Calculated density of states near the Fermi level, surface energy, mean nearest-neighbour distance and work function of films with (10-10) faces

The table lists the density of states near the Fermi level, surface energy, mean nearest-neighbour distance and work function of 8 films with (10-10) faces, as calculated at the PBEsol level with Quantum ESPRESSO.

\begin{tabular}{lrrrrrr}
\hline
crystal & crystal structure & film & DOS within 0.2 eV of the Fermi level (states/eV per atom) & surface energy (J/m²) & mean nearest-neighbour distance (Å) & work function (eV) \\
\hline
TiWGe(10-10) & P-62m & 12.1 Å & 0.780 & 2.36 & 2.54 & 4.4 \\
CrTe(10-10) & NiAs type & 10.5 Å & 0.595 & 0.59 & 2.77 & 4.5 \\
Zr2TaC3(10-10) & P-3m1 & 8.4 Å & 0.398 & 3.65 & 2.16 & 3.6 \\
Zr2HfCN2(10-10) & P-3m1 & 8.4 Å & 0.341 & 2.96 & 2.14 & 3.7 \\
YSc2N3(10-10) & P-3m1 & 5.6 Å & 0.457 & 3.14 & 2.02 & 3.8 \\
TiSe(10-10) & NiAs type & 8.7 Å & 1.185 & 1.10 & 2.48 & 3.9 \\
AuPd(10-10) & R-3m & 4.1 Å & 1.041 & 1.60 & 2.70 & 5.4 \\
NbCu(10-10) & NiAs type & 6.9 Å & 0.561 & 1.16 & 2.36 & 4.7 \\
\hline
\end{tabular}

The highest surface energy in the table is found for Zr2TaC3(10-10) (3.65 J/m²), and the lowest for CrTe(10-10) (0.59 J/m²). Where the mean nearest-neighbour distance is larger, the surface energy is mostly lower. A departure from this tendency is seen for TiWGe(10-10) and NbCu(10-10). Although the mean nearest-neighbour distance of TiWGe(10-10) (2.54 Å) is larger than that of NbCu(10-10) (2.36 Å), its surface energy is higher, at 2.36 J/m² against 1.16 J/m².